Computed Fermi velocity, degree of spin polarisation near the Fermi level and maximum atomic spin moment across crystals that contain manganese

For 6 crystals that contain manganese, the table gives the Fermi velocity, degree of spin polarisation near the Fermi level and maximum atomic spin moment. These are calculated values, obtained with PBEsol in PySCF. The geometries used here come from an earlier relaxation with r2SCAN, not with the method that produced the tabulated values.

```
crystal	mean Fermi velocity (×10⁵ m/s)	degree of spin polarisation (%)	max. spin moment of an atom (μB)
MnAlRu2 (Heusler)	3.248	52.3	2.712
MnAlNi2 (Heusler)	4.404	34.7	3.601
MnAlFe2 (Heusler)	1.444	27.5	2.108
MnIn2 (P4/mmm)	4.982	22.1	3.475
MnAl2 (P4/mmm)	4.498	17.3	1.847
MnGa2 (P4/mmm)	4.686	4.1	2.030
```

There is a general tendency for a higher degree of spin polarisation near the Fermi level to go with a lower Fermi velocity. Do not expect it to hold for every pair. There are exceptions, MnAlRu2 among them. Its degree of spin polarisation near the Fermi level (52.3 %) is higher than that of MnAlFe2 (27.5 %), while its Fermi velocity (3.248 ×10⁵ m/s) is higher than that of MnAlFe2 (1.444 ×10⁵ m/s). The series MnAl2 4.498 ×10⁵ m/s, MnGa2 4.686 ×10⁵ m/s, MnIn2 4.982 ×10⁵ m/s replaces one element by the next one down its group each time. The Fermi velocity increases at each step. Of all entries, MnIn2 has the highest Fermi velocity (4.982 ×10⁵ m/s) and MnAlFe2 has the lowest Fermi velocity (1.444 ×10⁵ m/s).